Below are 7 films with (11-20) faces with their density of states near the Fermi level and work function. We computed them with PBEsol, using VASP. All crystal structures had been relaxed with PBE before these calculations.

```
crystal          crystal structure   film  DOS within 0.2 eV of the Fermi level (states/eV per atom)  work function (eV)
CaSi2(11-20)             CdI2 type  9.7 Å                                                      0.270               3.987
CuAuSnBi(11-20)               P3m1  4.4 Å                                                      0.358               4.382
NaSn2As2(11-20)               R-3m  8.1 Å                                                      0.595               4.485
ZrTiGe2(11-20)               P-6m2  5.9 Å                                                      0.706               4.096
Ni2AsI(11-20)                P-6m2  3.7 Å                                                      1.040               4.691
ZrHf(11-20)                WC type  4.8 Å                                                      1.346               3.359
Ti4PdSi(11-20)               P-6m2  9.0 Å                                                      1.531               4.170
```

Ti4PdSi(11-20) has the highest density of states near the Fermi level, at 1.531 states/eV per atom. CaSi2(11-20) has the lowest density of states near the Fermi level, at 0.270 states/eV per atom. There is no clear trend between work function and density of states near the Fermi level among these crystals.